Below are the surface energy, ionisation energy, minimum direct gap and electron affinity of 10 films that contain arsenic. They were calculated with Quantum ESPRESSO 7.5, using PBEsol.

| crystal | crystal structure | film | surface energy (J/m²) | ionisation energy (eV) | minimum direct gap (eV) | electron affinity (eV) |
|---|---|---|---|---|---|---|
| PdAs2O6(11-20) | P-31m | 4.9 Å | 0.47 | 7.4 | 1.72 | 5.7 |
| Ga5As4P(100) | Imm2 | 4.0 Å | 0.59 | 5.3 | 1.59 | 3.7 |
| GaIn2AsN2(11-20) | P3m1 | 3.6 Å | 0.34 | 5.3 | 1.52 | 3.8 |
| Ga4InAs2P3(11-20) | R3m | 7.9 Å | 0.70 | 5.2 | 1.51 | 4.1 |
| Al4SbAs2P(11-20) | R3m | 8.1 Å | 0.70 | 5.2 | 1.16 | 4.3 |
| Al5As4P(100) | Imm2 | 8.0 Å | 0.84 | 5.5 | 1.16 | 4.3 |
| GaInAsP(010) | Pm | 14.2 Å | 0.64 | 5.0 | 0.95 | 4.1 |
| SrZn2SbAs(11-20) | P3m1 | 6.5 Å | 0.57 | 3.9 | 0.59 | 3.3 |
| Ba2PbAs2(100) | Cmc2_1 | 6.7 Å | 0.66 | 3.4 | 0.45 | 3.0 |
| KSn2AsBr2(11-20) | P-6m2 | 6.3 Å | 0.32 | 4.4 | 0.28 | 4.2 |

At 1.72 eV, PdAs2O6(11-20) showed the largest minimum direct gap of the table. KSn2AsBr2(11-20) showed the smallest minimum direct gap, at 0.28 eV. A larger minimum direct gap generally went together with a higher ionisation energy. Against this tendency, the ionisation energy of Ga5As4P(100) (5.3 eV) was lower than that of Al5As4P(100) (5.5 eV), even though its minimum direct gap was larger (1.59 eV against 1.16 eV). The 4 crystals that contain gallium had a mean minimum direct gap of 1.39 eV, the others one of 0.89 eV.